# Films with (11-20) faces and their calculated mean nearest-neighbour distance and surface energy

For 9 films with (11-20) faces, the mean nearest-neighbour distance and surface energy given below were obtained from PET-OMat-S calculations performed with UPET.

\begin{tabular}{lrrrr}
\hline
crystal & crystal structure & film & mean nearest-neighbour distance (Å) & surface energy (J/m²) \\
\hline
AlGaIn2N4(11-20) & P3m1 & 5.1 Å & 1.93 & 1.4 \\
VMnC2(11-20) & P-6m2 & 6.7 Å & 1.94 & 3.1 \\
ScGaN2(11-20) & P3m1 & 10.1 Å & 1.96 & 1.3 \\
AlGaInP3(11-20) & P3m1 & 6.0 Å & 2.39 & 0.7 \\
Ni2Pd(11-20) & P-3m1 & 5.3 Å & 2.44 & 1.9 \\
GaInAsP(11-20) & P3m1 & 8.1 Å & 2.44 & 0.5 \\
ZnNiSn2(11-20) & P-3m1 & 4.2 Å & 2.52 & 0.7 \\
MnFeTe2(11-20) & P-3m1 & 8.3 Å & 2.60 & 0.5 \\
Al2GaSb3(11-20) & P3m1 & 10.9 Å & 2.68 & 0.5 \\
\hline
\end{tabular}

Crystals with a larger mean nearest-neighbour distance tend to have a lower surface energy. Not all crystals follow this pattern. The mean nearest-neighbour distance is larger for Ni2Pd(11-20) (2.44 Å) than for ScGaN2(11-20) (1.96 Å), whereas the surface energy of Ni2Pd(11-20) (1.9 J/m²) is higher than that of ScGaN2(11-20) (1.3 J/m²). The mean nearest-neighbour distance of AlGaIn2N4(11-20) (1.93 Å) is close to that of VMnC2(11-20) (1.94 Å), whereas the surface energy is clearly different, 1.4 J/m² against 3.1 J/m².